Young's modulus, minimum optical phonon frequency and maximum zone-centre phonon frequency without LO shift of crystals that contain palladium

Here are the Young's modulus, minimum optical phonon frequency and maximum zone-centre phonon frequency without LO shift for 11 crystals that contain palladium. All values were calculated with MACE-MPA-0, using MACE 0.3.16.

```
crystal	structure	Young's modulus (GPa)	min. optical phonon at Γ (cm⁻¹)	max. phonon at Γ, no LO shift (cm⁻¹)
In4CuPd	I422	57.53	63.7	176.98
Pd2TeSe3	P2_1	59.08	54.5	163.49
ScInPdPt	F-43m	76.21	76.7	185.80
Mg2ZnPd	P4/mmm	76.86	40.5	257.78
NiPd5SiGe2	Pm	96.49	32.5	333.54
MnFeCoPd	P4mm	139.29	128.8	215.51
Ni5Pd3Si8	Pm	176.94	99.7	375.48
Co2PdB	Pnma	181.77	61.3	532.86
Ni3PdSi4	Pm	182.37	117.2	374.22
Co2PdPtSi4	Pm	206.87	83.8	402.93
MnFe2Ni6Pd3	Pm	214.92	87.5	248.28
```

As a rule, a higher maximum zone-centre phonon frequency without LO shift goes with a higher Young's modulus in this table, with some exceptions. Compare Ni5Pd3Si8 and MnFe2Ni6Pd3: the maximum zone-centre phonon frequency without LO shift is higher for Ni5Pd3Si8 (375.48 cm⁻¹, against 248.28 cm⁻¹), but the Young's modulus is lower (176.94 GPa, against 214.92 GPa). One limitation is that calculations of this kind can't tell whether all these crystals can be made. Some of them have only been described on paper.